Calculations with PW91 in GPAW gave lattice parameter a, density and Fermi velocity for 9 crystals of the WC type. The table collects the results.

| crystal | a (Å) | density (g/cm³) | mean Fermi velocity (×10⁵ m/s) |
|---|---|---|---|
| WN | 2.8682 | 15.911 | 7.0 |
| CuPt | 2.7338 | 15.222 | 7.5 |
| CuRh | 2.6695 | 10.321 | 2.8 |
| MoN | 2.8705 | 8.989 | 6.1 |
| NiCu | 2.5088 | 8.922 | 3.4 |
| CoCu | 2.5015 | 8.805 | 3.3 |
| ZnCd | 2.8983 | 7.726 | 12.3 |
| CrC | 2.7055 | 6.397 | 3.6 |
| GaP | 3.6610 | 4.610 | 10.5 |

The lattice parameter a is largest for GaP (3.6610 Å). It is smallest for CoCu (2.5015 Å). Crystals with a larger lattice parameter a mostly have a higher Fermi velocity as well. The rule has exceptions. One exception is MoN. Its lattice parameter a of 2.8705 Å exceeds the 2.7338 Å of CuPt. Its Fermi velocity, 6.1 ×10⁵ m/s, is nevertheless lower than the 7.5 ×10⁵ m/s of CuPt. The crystals MoN and ZnCd have nearly the same lattice parameter a, 2.8705 Å and 2.8983 Å. Their Fermi velocity differs clearly, with 6.1 ×10⁵ m/s for MoN and 12.3 ×10⁵ m/s for ZnCd.